### Table of mean nearest-neighbour distance and density for crystals of space group P4/mmm

Here are mean nearest-neighbour distance and density for 18 crystals of space group P4/mmm. The calculations used PBEsol and were carried out in GPAW. The mean atomic mass is derived from the formula, not from the calculations.

```
crystal      mean nearest-neighbour distance (Å)  mean atomic mass (u)  density (g/cm³)
SrCaAsBr                                    3.03                 70.63              4.1
ScNbGa2                                     2.85                 69.33              6.8
In2AsP                                      2.76                 83.88              6.5
NaLaTa2O6                                   2.15                 61.98              8.0
TeSe3                                       2.86                 91.13              6.3
Cs2GeSnCl6                                  2.86                 66.99              3.6
Ti2TaAl12Mo                                 2.69                 43.53              4.7
Cd3PtTeSe3                                  2.78                112.10              8.5
Cs2GeSnBr6                                  3.00                 93.66              4.4
NaSbS2                                      2.68                 52.22              4.1
YSc2N3                                      2.25                 36.81              5.0
Al4CuAg                                     2.52                 46.56              4.4
Mg2AgAu                                     2.83                 88.36              8.4
K2PtF4                                      2.20                 49.90              4.6
CdSiSb2                                     3.02                 96.00              7.1
TlBi                                        3.40                206.68             11.5
HfSnO4                                      2.19                 60.20              9.2
Sr2CaTa3O9                                  2.17                 60.14              7.7
```

Crystals with a larger mean nearest-neighbour distance mostly have a higher mean atomic mass as well. SrCaAsBr and Cd3PtTeSe3 are one exception to this. The mean nearest-neighbour distance of SrCaAsBr is larger (3.03 Å against 2.78 Å). Its mean atomic mass is lower (70.63 u against 112.10 u). Ti2TaAl12Mo and NaLaTa2O6 likewise break the pattern. The mean nearest-neighbour distance is larger for Ti2TaAl12Mo (2.69 Å) than for NaLaTa2O6 (2.15 Å). The mean atomic mass of Ti2TaAl12Mo (43.53 u) is still lower than that of NaLaTa2O6 (61.98 u).